### Table of density of states near the Fermi level and maximum atomic spin moment for crystals that contain iron

Below are calculated values of density of states near the Fermi level and maximum atomic spin moment for 15 crystals that contain iron. The calculations used SCAN in VASP 6.6.1. Structures were relaxed beforehand with PBEsol. The mean atomic mass is given for reference. It follows from the formula alone.

<table>
<tr><th>crystal</th><th>mean atomic mass (u)</th><th>DOS within 0.2 eV of the Fermi level (states/eV per atom)</th><th>max. spin moment of an atom (μB)</th></tr>
<tr><td>CrAlFe2 (Heusler)</td><td>47.7</td><td>0.6</td><td>1.3</td></tr>
<tr><td>Fe2CuPtB4 (Pm)</td><td>51.7</td><td>0.4</td><td>1.9</td></tr>
<tr><td>FeCoB2 (I-4m2)</td><td>34.1</td><td>0.3</td><td>1.9</td></tr>
<tr><td>FeMoSn (P6_3/mmc)</td><td>90.2</td><td>0.5</td><td>2.6</td></tr>
<tr><td>FeNi (R-3m)</td><td>57.3</td><td>0.8</td><td>2.8</td></tr>
<tr><td>Fe2NiPt (P2/m)</td><td>91.4</td><td>0.8</td><td>3.0</td></tr>
<tr><td>Fe3CoAu2 (P3m1)</td><td>103.4</td><td>0.9</td><td>3.0</td></tr>
<tr><td>Fe2NiPt (Pmmm)</td><td>91.4</td><td>0.6</td><td>3.0</td></tr>
<tr><td>FeNiPt (P3m1)</td><td>103.2</td><td>0.8</td><td>3.0</td></tr>
<tr><td>FePd (WC type)</td><td>81.1</td><td>1.0</td><td>3.1</td></tr>
<tr><td>Fe2AsBr (R3m)</td><td>66.6</td><td>0.7</td><td>3.1</td></tr>
<tr><td>FePt (CsCl type)</td><td>125.5</td><td>1.0</td><td>3.3</td></tr>
<tr><td>Fe2Ni3Pt3 (Pmm2)</td><td>109.1</td><td>0.5</td><td>3.4</td></tr>
<tr><td>Fe2CoPd5 (P4/mmm)</td><td>87.8</td><td>0.4</td><td>3.4</td></tr>
<tr><td>MnCdFePb (P4mm)</td><td>107.6</td><td>0.5</td><td>4.0</td></tr>
</table>

Of all entries, MnCdFePb shows the largest maximum atomic spin moment (4.0 μB). The smallest maximum atomic spin moment belongs to CrAlFe2 (1.3 μB). A larger maximum atomic spin moment usually goes with a higher mean atomic mass here. This is a tendency, not a strict rule. Fe2CoPd5 has a larger maximum atomic spin moment than Fe3CoAu2, at 3.4 μB against 3.0 μB. Yet its mean atomic mass is lower, at 87.8 u against 103.4 u.